### Calculated outward shift of the neighbours and maximum gap near the Fermi level: point defects in crystals that contain phosphorus

Below are outward shift of the neighbours and maximum gap near the Fermi level for 9 point defects in crystals that contain phosphorus. The values were computed with r2SCAN, using VASP.

| crystal | crystal structure | defect | mean outward shift of neighbours (Å) | max. gap near the Fermi level (eV) |
|---|---|---|---|---|
| Al4SbAs2P | I-4 | Sb-on-P antisite, cell of 32 atoms | 0.20 | 1.3 |
| Al3AsP2 | P3m1 | Al-on-P antisite (site 1 of 2), cell of 24 atoms | 0.16 | 0.3 |
| AlGaAsP | Pmm2 | Al-on-P antisite, cell of 32 atoms | 0.12 | 0.6 |
| Ga3AsP2 | Cm | Ga-on-As antisite (site 2 of 2), cell of 36 atoms | 0.01 | 0.8 |
| ZnGeP2 | P-4m2 | Zn-on-Ge antisite, cell of 32 atoms | 0.00 | 0.4 |
| MgSiP2O8 | Amm2 | P vacancy (site 1 of 2), cell of 23 atoms | -0.05 | 3.3 |
| MoPO5 | P4/n | Mo vacancy, cell of 27 atoms | -0.08 | 1.3 |
| AlInSbP | P3m1 | Sb vacancy, cell of 35 atoms | -0.18 | 0.6 |
| Ga2In3As2P3 | R3m | As vacancy (next to 1 Ga and 3 In), cell of 29 atoms | -0.26 | 0.6 |

In this table, outward shift of the neighbours does not follow maximum gap near the Fermi level in any clear way. Outward shift of the neighbours ranges from -0.26 Å for the As vacancy in Ga2In3As2P3 to 0.20 Å for the Sb-on-P antisite in Al4SbAs2P.